**Computed minimum direct gaps for a set of crystals of space group Amm2 that contain tellurium**

We report the minimum direct gaps of 8 crystals of space group Amm2 that contain tellurium, calculated at the HSE06 level with VASP. All structures had been optimised with r2SCAN before the present calculations. The column for mean atomic mass is taken from the formula and is not a result of the calculations.

```
crystal        minimum direct gap (eV)  mean atomic mass (u)
MgZnCd2Te4                         1.9                 103.1
K6SbPTe8                           1.1                  88.0
Rb6SbPTe8                          1.2                 105.4
CdCu4HgSn2Te8                      0.4                 114.1
Na6SbPTe8                          0.4                  82.0
Li6SbPTe8                          0.4                  75.9
MgZn3Te4                           2.2                  91.4
Ga2In6Te7S                         0.4                 109.6
```

For the crystals listed, knowledge of the minimum direct gap gives little indication of the mean atomic mass.